### Films with (11-20) faces: ionisation energy, electron affinity and band gap

The table lists the ionisation energy, electron affinity and band gap of 10 films with (11-20) faces, calculated with PBE in GPAW 26.7.0. All calculations start from structures relaxed with r2SCAN.

```
crystal           crystal structure             film  ionisation energy (eV)  electron affinity (eV)  band gap (eV)
BaS(11-20)                NiAs type            6.6 Å                   3.827                    2.33           1.50
NaYS2(11-20)                   R-3m            3.9 Å                   5.600                    2.48           3.12
Na2PdC2(11-20)                P-3m1            8.9 Å                   3.726                    3.02           0.70
MgTe(11-20)                wurtzite            9.2 Å                   5.949                    3.24           2.71
SiGe(11-20)                   P-6m2  9.8 Å, H-capped                   4.582                    3.33           1.25
AlGaInAs3(11-20)               P3m1            4.1 Å                   5.234                    3.42           1.81
AlInSbP(11-20)                  R3m            8.5 Å                   5.079                    3.93           1.15
MgCdSeS(11-20)                 P3m1            8.3 Å                   6.313                    3.97           2.35
CdHgTeS(11-20)                 P3m1            8.7 Å                   5.524                    4.35           1.18
Al2GaAs3(11-20)                P3m1            6.0 Å                   5.173                    4.79           0.38
```

The band gap and the ionisation energy tend to rise together: where the band gap is larger, the ionisation energy is usually higher. BaS(11-20) and Al2GaAs3(11-20) break the pattern. BaS(11-20) has the larger band gap, 1.50 eV to 0.38 eV, but its ionisation energy is lower, 3.827 eV to 5.173 eV.